Elemental crystals compared by density, linear thermal expansion coefficient at 300 K and Grüneisen parameter

Below are 9 elemental crystals with their density, linear thermal expansion coefficient at 300 K and Grüneisen parameter, each calculated with LDA using Quantum ESPRESSO 7.5.

```
crystal       density (g/cm³)  linear thermal expansion at 300 K (×10⁻⁶/K)  Grüneisen parameter at 300 K
Nb (bcc)                 9.02                                            7                           1.7
C (diamond)              3.62                                            1                           0.7
V (bcc)                  6.75                                            8                           1.5
Pb (fcc)                11.90                                           22                           2.4
Au (fcc)                19.79                                           13                           3.2
Mo (bcc)                10.59                                            5                           1.6
Ir (fcc)                23.05                                            6                           2.4
Pd (fcc)                12.44                                           10                           2.3
Si (diamond)             2.37                                            2                           0.4
```

Crystals with a larger Grüneisen parameter mostly have a higher density. One exception: Nb has a larger Grüneisen parameter than Mo (1.7 against 1.6), while its density is lower (9.02 g/cm³ against 10.59 g/cm³). The density averages 16.80 g/cm³ over the 4 crystals that have the fcc structure and 6.47 g/cm³ over all others. The highest density belongs to Ir, the lowest to Si.